### Gallium vacancies: calculated defect formation energy, maximum shift of a host atom and outward shift of the neighbours

Calculations with SevenNet-l3i5+D3(BJ) in SevenNet yielded the defect formation energy, maximum shift of a host atom and outward shift of the neighbours of 19 gallium vacancies, which are listed below.

```
crystal      crystal structure                                                                 defect  defect formation energy (eV)  max. shift of a host atom (Å)  mean outward shift of neighbours (Å)
GaInSe2                  P-3m1                                           Ga vacancy, cell of 31 atoms                         1.478                          1.314                                  −0.6
GaIn3Se4                  P3m1                                           Ga vacancy, cell of 31 atoms                         1.484                          1.282                                  −0.6
GaInSeS                      –                                    Ga vacancy, sheet, cell of 35 atoms                         1.589                          1.216                                  −0.6
Ga2In2SeS3                P3m1                             Ga vacancy (site 2 of 2), cell of 31 atoms                         2.139                          1.195                                  −0.5
Ga4TeSe2S                 P3m1                             Ga vacancy (site 4 of 4), cell of 31 atoms                         2.196                          1.080                                  −0.2
Ga6Sb2As3P                Pmm2                             Ga vacancy (site 5 of 6), cell of 23 atoms                         1.844                          0.873                                  −0.4
GaS                   P6_3/mmc                                           Ga vacancy, cell of 31 atoms                         2.933                          0.595                                  −0.1
Ga5InP6                     Cm                             Ga vacancy (site 4 of 5), cell of 23 atoms                         3.264                          0.492                                  −0.3
GaBP2                      R3m                                           Ga vacancy, cell of 27 atoms                         0.057                          0.462                                  −0.3
ScGaInN3                  Imm2  Ga vacancy, −2.4% biaxial strain in the (001) plane, cell of 29 atoms                         6.736                          0.380                                   0.3
AlGa3As2P2                P3m1                             Ga vacancy (site 3 of 3), cell of 31 atoms                         2.865                          0.375                                  −0.3
AlGaInN3                  P3m1                             Ga vacancy (site 1 of 2), cell of 35 atoms                         7.434                          0.365                                   0.3
AlGa2P3                   P3m1                             Ga vacancy (site 3 of 4), cell of 47 atoms                         3.104                          0.328                                  −0.3
AlGa6As7                   R3m                             Ga vacancy (site 2 of 6), cell of 41 atoms                         2.320                          0.324                                  −0.3
Al2Ga2SbAs3                R3m                            Ga vacancy (next to 4 As), cell of 31 atoms                         2.066                          0.297                                  −0.3
Ga4TeSeS2                 P3m1                             Ga vacancy (site 3 of 4), cell of 31 atoms                         2.726                          0.294                                  −0.1
MgGa2O4                 spinel                                           Ga vacancy, cell of 27 atoms                         9.154                          0.243                                   0.2
Al2Ga5InN8               I-4m2                             Ga vacancy (site 1 of 2), cell of 31 atoms                         7.598                          0.214                                   0.2
AlGaIn2N4                 P3m1                                           Ga vacancy, cell of 31 atoms                         7.648                          0.208                                   0.2
```

For most of the crystals, a larger maximum shift of a host atom goes together with a smaller outward shift of the neighbours. One departure from the trend involves the Ga vacancy in GaS and the Ga vacancy in AlGa2P3: the Ga vacancy in GaS has the larger maximum shift of a host atom of the two (0.595 Å versus 0.328 Å) but the larger outward shift of the neighbours (−0.1 Å versus −0.3 Å).

Despite a similar maximum shift of a host atom, 0.380 Å for the Ga vacancy in ScGaInN3 and 0.375 Å for the Ga vacancy in AlGa3As2P2, the two crystals differ considerably in outward shift of the neighbours: 0.3 Å and −0.3 Å. The largest maximum shift of a host atom in the table is that of the Ga vacancy in GaInSe2, at 1.314 Å, whereas the Ga vacancy in AlGaIn2N4, at 0.208 Å, has the smallest. Averaged over the 6 crystals that contain selenium, the maximum shift of a host atom is 1.064 Å, and over the others 0.397 Å.

The defects considered are in the neutral charge state. Their energies are given for atoms exchanged with the pure elements.